The table lists the calculated minimum direct gaps of 9 crystals of three elements, obtained with LDA in ABINIT. The calculations use structures previously relaxed with PBEsol. The mean atomic mass is not computed but derived from the chemical formula.

```
crystal                    mean atomic mass (u)  minimum direct gap (eV)
VGaO4 (P-42_1m)                           30.78                    0.870
VInO4 (P-42_1m)                           38.29                    1.068
VAlO4 (P-42_1m)                           23.65                    1.097
Hf3GeO8 (Pmmm)                            61.34                    1.548
PbTiO3 (cubic perovskite)                 60.61                    1.595
HfSnO4 (R-3m)                             60.20                    2.699
GaB2N3 (Imm2)                             22.23                    3.155
TaAlO4 (C2/m)                             45.32                    4.393
NaBF4 (Cmcm)                              18.30                    7.977
```

The minimum direct gap ranges from 0.870 eV for VGaO4 to 7.977 eV for NaBF4. Across the table, the minimum direct gap gives no clear indication of the mean atomic mass. The mean minimum direct gap is 1.012 eV for the 3 crystals that contain vanadium and 3.561 eV for the others.